This table covers 14 point defects in crystals that contain zinc. For each crystal it gives the distance to the site's neighbours and change in volume per atom. The values come from calculations with r2SCAN in VASP.

```
crystal       crystal structure                      defect  mean distance to neighbours (Å)  change in volume (%)
LaZnHg2                 Heusler  Cd-doped, cell of 32 atoms                           3.1787                  0.57
Cu2ZnSnSe4                  I-4  Mo-doped, cell of 32 atoms                           2.4291                  2.31
MgZn2Te3                   P3m1                     8.33% P                           2.3886                 −3.06
Zn2PHO5                     P-1                    12.5% Sb                           2.3903                  5.39
Mg6ZnCdO8                  P2/m                     6.25% F                           2.2415                  2.72
Mg4ZnO5                    R-3m  Sb-doped, cell of 40 atoms                           2.3117                  4.33
Zn2SeS                     P3m1                     16.7% P                           2.3828                 −1.09
CaZn3O4                    Amm2                     6.25% N                           2.0758                  0.62
CdZnS2                     P3m1  Te-doped, cell of 36 atoms                           2.6603                  2.16
MgZn2                  P6_3/mmc                    8.33% Li                           3.0232                 −0.53
Zn3CdSeS3                   R3m                    16.7% Au                           2.4837                  1.41
MgZnCd2Se4                 Amm2  Al-doped, cell of 32 atoms                           2.4269                  0.46
ZnCd2TeSe2                 P3m1                      25% Bi                           2.9134                  3.85
ZnCu2GeSe2S2             Pmn2_1                     12.5% I                           2.7043                  3.85
```

Compare the change in volume per atom with the distance to the site's neighbours. No clear pattern appears. 4 crystals in the table contain oxygen. Their mean distance to the site's neighbours is 2.2548 Å. The mean for the others is 2.6591 Å. Cd-doped LaZnHg2 has the largest distance to the site's neighbours, with 3.1787 Å. CaZn3O4 with 6.25% N has the smallest, with 2.0758 Å.